The band gaps listed here for 11 crystals of space group Cm that contain phosphorus are calculated values. We obtained them with GLLB-SC in GPAW. The atomic positions and cell shapes were taken from a prior relaxation with r2SCAN. No calculation went into the mean atomic mass. It is derived from the formula of each crystal.

| crystal | band gap (eV) | mean atomic mass (u) |
|---|---|---|
| Li2AsPS6 | 2.8 | 31.21 |
| B2AsP | 1.5 | 31.88 |
| Al5GaP6 | 2.7 | 32.54 |
| Al4AsP3 | 2.6 | 34.47 |
| Ga4P3F3 | 3.2 | 42.88 |
| Al3GaIn2As3P3 | 2.3 | 58.17 |
| AlGa3As3P | 1.7 | 61.49 |
| AlIn3P4 | 2.1 | 61.92 |
| Ga3As2P | 1.6 | 65.00 |
| GaIn3P4 | 1.4 | 67.26 |
| In2AsP | 0.7 | 83.88 |

As a rule, the band gap is smaller where the mean atomic mass is higher. This is a tendency, not a strict law. Al3GaIn2As3P3 and B2AsP go against this tendency. Al3GaIn2As3P3 has the higher mean atomic mass of the two (58.17 u against 31.88 u), yet its band gap (2.3 eV) is larger than that of B2AsP (1.5 eV). Averaging the band gap over the 4 crystals that contain indium gives 1.6 eV. The same average over the other crystals gives 2.3 eV.